## Computed formation energy and mean nearest-neighbour distance for a set of crystals that contain zirconium

This table gathers calculated values of the formation energy and mean nearest-neighbour distance for 12 crystals that contain zirconium. All of them come from SevenNet-l3i5 calculations run in SevenNet.

| crystal | structure | formation energy (eV/atom) | mean nearest-neighbour distance (Å) |
|---|---|---|---|
| ZrHfSiGeO8 | I-4 | -2.800 | 1.8010 |
| ZrHfGe2O8 | Pm | -2.430 | 1.8523 |
| ZrTi3O8 | P-4m2 | -3.101 | 1.9846 |
| ZrO2 | Pbcn | -3.293 | 2.1032 |
| Zr2HfPb3O9 | Amm2 | -2.475 | 2.1201 |
| Zr3NbO8 | I4/mmm | -2.992 | 2.2019 |
| PbZrO3 | Pnma | -2.426 | 2.2185 |
| BaSrZrNbO6 | F-43m | -2.964 | 2.2395 |
| Zr3NbN4 | Pm-3m | -1.525 | 2.2865 |
| ZrMo2Si2 | I4/mmm | -0.563 | 2.5520 |
| Zr2ZnInNi | Cmmm | -0.389 | 2.6316 |
| RbLaZr2S6 | P4/mmm | -1.571 | 2.6972 |

Across the table, crystals with a larger mean nearest-neighbour distance mostly have a higher formation energy as well, although the link is not strict. One exception is Zr3NbO8 compared with ZrHfGe2O8. Although the mean nearest-neighbour distance of Zr3NbO8 is larger, at 2.2019 Å against 1.8523 Å, its formation energy of -2.992 eV/atom is lower than the -2.430 eV/atom of ZrHfGe2O8. Another case that does not follow the tendency involves ZrO2 and ZrHfSiGeO8. The mean nearest-neighbour distance of ZrO2 is larger (2.1032 Å against 1.8010 Å), but its formation energy of -3.293 eV/atom is lower than that of ZrHfSiGeO8, which is -2.800 eV/atom.